### Computed volume per atom and formation energy of crystals of space group P-6m2

For 18 crystals of space group P-6m2 I ran PBEsol calculations in VASP. The table gives the resulting volume per atom and formation energy.

```
crystal,volume per atom (Å³),formation energy (eV/atom)
Ba2Ag2SeC,24.352,-0.07
CdPb4S5,29.926,-0.42
RbIn6Au4,23.039,-0.28
Co2Pt2SiGe,12.987,-0.29
Cu3Si,11.887,0.04
Ir3Ru3W2,14.072,-0.28
TaMn6Al3As3,13.497,-0.25
Co6WMo,11.094,-0.12
Ta3Te2Se,19.108,0.00
Sr2TlAsCl2,31.084,-1.37
KCaLuH6,11.373,-0.42
In7Sb,25.959,0.02
Pd3Pt,14.712,0.03
HfGaP2F,18.610,-0.98
OsRe7,14.464,-0.03
VBC,7.505,-0.20
SrLi4CS,17.285,-0.15
La2LuScO6,15.310,-3.55
```

I find no clear relation between the volume per atom and the formation energy in this table. The volume per atom is largest for Sr2TlAsCl2, with 31.084 Å³, and smallest for VBC, with 7.505 Å³.